## Distance to the site's neighbours, change in volume per atom and density of states near the Fermi level in point defects in crystals that contain oxygen

Below are 7 point defects in crystals that contain oxygen. For each, the table gives distance to the site's neighbours, change in volume per atom and density of states near the Fermi level, calculated with PBEsol in the unnamed plane-wave code.

```
crystal,crystal structure,defect,mean distance to neighbours (Å),change in volume (%),DOS within 0.4 eV of the Fermi level (states/eV per atom)
BaNb4O6,P4/mmm,"Ta-doped, cell of 33 atoms",2.06,-0.051,0.3
NbO,Pm-3m,"B-doped, cell of 24 atoms",2.12,1.727,0.3
Ba2RuSnO6,P4/mmm,"Sb-doped, cell of 40 atoms",1.98,0.115,0.4
VO2,rutile,25% F,2.09,5.468,0.5
Ti4O5,I4/m,"Pb-doped, cell of 36 atoms",2.37,5.101,0.5
Al2CuO4,spinel,"Ge-doped, cell of 28 atoms",1.91,1.241,0.5
MoSeO,P2_13,25% In,2.43,7.691,0.6
```

- Crystals with a larger distance to the site's neighbours mostly have a larger change in volume per atom as well. The trend is not strict.
- One exception is Ta-doped BaNb4O6 compared with Ge-doped Al2CuO4. The distance to the site's neighbours of Ta-doped BaNb4O6 is larger (2.06 Å against 1.91 Å). Its change in volume per atom, -0.051 %, is still smaller than the 1.241 % of Ge-doped Al2CuO4.
- At the top of the range is MoSeO with 25% In, with the largest distance to the site's neighbours: 2.43 Å. At the bottom is Ge-doped Al2CuO4, with 1.91 Å.